Values of distance to the site's neighbours and change in volume per atom obtained for point defects in crystals that contain scandium

This section records the distance to the site's neighbours and change in volume per atom calculated for 11 point defects in crystals that contain scandium. All values came from PBEsol calculations carried out in VASP 6.6.1.

<table>
<tr><th>crystal</th><th>crystal structure</th><th>defect</th><th>mean distance to neighbours (Å)</th><th>change in volume (%)</th></tr>
<tr><td>Sr2Sc2As2C</td><td>P-6m2</td><td>Ag-doped, cell of 28 atoms</td><td>2.810</td><td>-3.7</td></tr>
<tr><td>ScAlN2</td><td>R-3m</td><td>Si-doped, cell of 28 atoms</td><td>1.988</td><td>-1.3</td></tr>
<tr><td>YSc2InN4</td><td>P4mm</td><td>Ti-doped, cell of 32 atoms</td><td>2.212</td><td>-0.9</td></tr>
<tr><td>YScIn2N4</td><td>Pmmm</td><td>Hf-doped, cell of 32 atoms</td><td>2.253</td><td>-0.8</td></tr>
<tr><td>ScTaGe2Te2</td><td>P4mm</td><td>Ga-doped, cell of 24 atoms</td><td>2.750</td><td>-0.3</td></tr>
<tr><td>ScN</td><td>rock salt</td><td>12.5% Hf</td><td>2.212</td><td>-0.1</td></tr>
<tr><td>Y2ScGaN4</td><td>R-3m</td><td>Ca-doped, cell of 32 atoms</td><td>2.411</td><td>-0.1</td></tr>
<tr><td>ScNi2</td><td>cubic Laves</td><td>25% Hf</td><td>2.851</td><td>0.0</td></tr>
<tr><td>ScS</td><td>Immm</td><td>6.25% Zr, −0.75% biaxial strain in the (110) plane</td><td>2.596</td><td>0.0</td></tr>
<tr><td>ScAuSi</td><td>P-6m2</td><td>Ag-doped, cell of 24 atoms</td><td>2.491</td><td>0.1</td></tr>
<tr><td>YSc2N3</td><td>Immm</td><td>16.7% C</td><td>2.350</td><td>1.7</td></tr>
</table>

The change in volume per atom and the distance to the site's neighbours did not appear to be related in any clear way for these crystals. The change in volume per atom ranged from -3.7 % for Ag-doped Sr2Sc2As2C to 1.7 % for YSc2N3 with 16.7% C.